## The densities of states near the Fermi level of crystals of two elements

For 10 crystals of two elements we have calculated the densities of states near the Fermi level with LDA, using VASP 6.6.1, and the results are collected in the following table. The geometries entering these calculations come from a prior relaxation with PBE. Unlike the other columns, the mean atomic mass is not calculated but simply read off from the formula.

| crystal | DOS within 0.2 eV of the Fermi level (states/eV per atom) | mean atomic mass (u) |
|---|---|---|
| PtPb (NiAs type) | 0.525 | 201.1 |
| Hf2Ta (P-3m1) | 1.401 | 179.3 |
| WMo (P2_1/m) | 0.550 | 139.9 |
| LaPd3 (Cu3Au type) | 0.250 | 114.5 |
| In2Ag (I4/mcm) | 0.422 | 112.5 |
| NiTe2 (CdI2 type) | 0.575 | 104.6 |
| CoCu3 (P-6m2) | 0.741 | 62.4 |
| NiCu (C2/m) | 1.082 | 61.1 |
| NbC (rock salt) | 0.374 | 52.5 |
| TiAl (WC type) | 1.313 | 37.4 |

In the table, Hf2Ta has the highest density of states near the Fermi level and LaPd3 the lowest, with values of 1.401 states/eV per atom and 0.250 states/eV per atom respectively. Comparing the mean atomic mass with the density of states near the Fermi level, we find no clear pattern connecting the two for these crystals.